Below are 8 crystals of three elements. Their elastic constant C12, maximum zone-centre phonon frequency without LO shift and elastic constant C33 come from calculations with PET-MAD-S 1.6, run in UPET.

```
crystal   structure  C12 (GPa)  max. phonon at Γ, no LO shift (cm⁻¹)  C33 (GPa)
SiSnPb         P3m1      27.15                                   336       82.2
NaHgP        P6_3mc      32.57                                   223       35.2
TiAg4S4       I-42m      43.77                                   407       45.9
CdHgS2         P3m1      51.83                                   288       88.0
Cd2NF          R-3m      80.16                                   418      123.6
Ti4NbN5        R-3m     139.22                                   566      395.0
Si3Ge3N8       R-3m     142.07                                   913      645.8
Ta5MoC6       P-3m1     149.37                                   630      382.1
```

The elastic constant C12 is highest for Ta5MoC6 (149.37 GPa) and lowest for SiSnPb (27.15 GPa). Most crystals with a higher maximum zone-centre phonon frequency without LO shift also have a higher elastic constant C12. This is a tendency, not a strict rule. Not every pair fits. Compare SiSnPb (maximum zone-centre phonon frequency without LO shift 336 cm⁻¹, elastic constant C12 27.15 GPa) with NaHgP (maximum zone-centre phonon frequency without LO shift 223 cm⁻¹, elastic constant C12 32.57 GPa). The maximum zone-centre phonon frequency without LO shift is higher for SiSnPb, and yet the elastic constant C12 is lower. Of the crystals in the table, 3 contain nitrogen. These have a mean elastic constant C12 of 120.48 GPa. The other crystals have a mean of 60.94 GPa.